Calculated density and volume per atom of crystals that contain lead

I used VASP 6.6.1 with PBE to calculate the density and volume per atom for 12 crystals that contain lead. The table gives the values I obtained. The mean atomic mass follows from the formula of each crystal and was not obtained from the calculations.

| crystal | structure | mean atomic mass (u) | density (g/cm³) | volume per atom (Å³) |
|---|---|---|---|---|
| Pb2H | P4_2/nmc | 138 | 9.71 | 23.68 |
| LiPb2O3 | P6/mmm | 78 | 6.89 | 18.85 |
| Pb4Te3Se | I4/mmm | 161 | 7.83 | 34.20 |
| HgPbH4 | F-43m | 69 | 8.68 | 13.13 |
| MoPb | CsCl type | 152 | 12.66 | 19.88 |
| Sn3PbS4 | Cmmm | 86 | 5.62 | 25.56 |
| PbSe3 | Cu3Au type | 111 | 7.60 | 24.25 |
| PbTe | CsCl type | 167 | 8.72 | 31.89 |
| PbSe | I4_1md | 143 | 7.85 | 30.27 |
| PbS | Amm2 | 120 | 7.31 | 27.17 |
| PbF6 | Im-3m | 46 | 4.44 | 17.15 |
| TaPbO4 | P-1 | 75 | 9.15 | 13.67 |

There is a rough trend in the table. The crystals with a higher mean atomic mass usually also have a larger volume per atom. For MoPb and Sn3PbS4, the relation is reversed. The mean atomic mass of MoPb is higher (152 u against 86 u), but its volume per atom is smaller (19.88 Å³ against 25.56 Å³). Of all the crystals in the table, Pb4Te3Se has the largest volume per atom (34.20 Å³) and HgPbH4 the smallest (13.13 Å³).